Using GFN1-xTB as implemented in tblite, the density and elastic constant C12 were calculated for 9 crystals of space group P-43m. The results are shown below.

| crystal | density (g/cm³) | C12 (GPa) |
|---|---|---|
| GeC7 | 4.6 | 228.0 |
| B4PN3 | 3.3 | 169.9 |
| Ge5C3 | 5.4 | 84.1 |
| Ge7C | 5.1 | 63.2 |
| Al4SbP3 | 3.0 | 58.6 |
| Ge5Sn3 | 5.5 | 54.7 |
| In4SbP3 | 5.0 | 54.2 |
| Ga3InAs4 | 5.3 | 49.6 |
| Al3GaP4 | 2.6 | 41.1 |

Of the crystals in the table, GeC7 has the highest elastic constant C12, 228.0 GPa, and Al3GaP4 the lowest, 41.1 GPa. If we sort the crystals by density, the elastic constant C12 goes up and down without a clear pattern.